The table below lists the calculated gap between filled and empty levels and maximum atomic spin moment of 12 point defects in crystals that contain barium, obtained with HSE06 in VASP 6.6.1. The crystal structures had been relaxed beforehand with PBEsol.

| crystal | crystal structure | defect | gap between filled and empty levels (eV) | max. spin moment of an atom (μB) |
|---|---|---|---|---|
| BaZrO3 | cubic perovskite | V-doped, cell of 40 atoms | 2.910 | 0.97 |
| BaTiO3 | R3m | Rh-doped, cell of 35 atoms | 1.277 | 0.66 |
| BaAlBO3F2 | P-62c | La-doped, cell of 48 atoms | 0.000 | 0.63 |
| BaSrTi2O6 | R3m | 16.7% N | 0.382 | 0.57 |
| BaTi2PbO6 | Pmm2 | 16.7% N | 0.308 | 0.56 |
| Ba2SrTi3O9 | Amm2 | 11.1% N | 1.642 | 0.55 |
| Ba5SrO6 | C2/m | Ba vacancy (site 1 of 3), cell of 23 atoms | 0.255 | 0.44 |
| BaS | I4/mmm | 6.25% Sb, +1% biaxial strain in the (001) plane | 0.640 | 0.33 |
| BaSr2O3 | P-3m1 | Sr vacancy, cell of 23 atoms | 0.087 | 0.27 |
| Ba2TiSnO6 | Amm2 | Ba vacancy, cell of 29 atoms | 0.000 | 0.23 |
| BaZrS3 | Pnma | 4.17% Cl | 0.000 | 0.17 |
| Ba2HfTiO6 | Fm-3m | Ba vacancy, cell of 29 atoms | 0.000 | 0.00 |

At one end of the range sits V-doped BaZrO3, with a maximum atomic spin moment of 0.97 μB. At the other end is the Ba vacancy in Ba2HfTiO6, with 0.00 μB. The maximum atomic spin moment and the gap between filled and empty levels tend to rise together, with a larger maximum atomic spin moment generally accompanied by a larger gap between filled and empty levels. Not every crystal follows this pattern. Compare La-doped BaAlBO3F2 and BaS with 6.25% Sb, whose maximum atomic spin moment values are 0.63 μB and 0.33 μB, respectively. Although the maximum atomic spin moment of La-doped BaAlBO3F2 is larger, its gap between filled and empty levels (0.000 eV) is smaller than that of BaS with 6.25% Sb (0.640 eV). The maximum atomic spin moment of BaTi2PbO6 with 16.7% N, 0.56 μB, is close to that of Ba2SrTi3O9 with 11.1% N, 0.55 μB. Their gap between filled and empty levels values, however, are clearly apart (0.308 eV for BaTi2PbO6 with 16.7% N and 1.642 eV for Ba2SrTi3O9 with 11.1% N).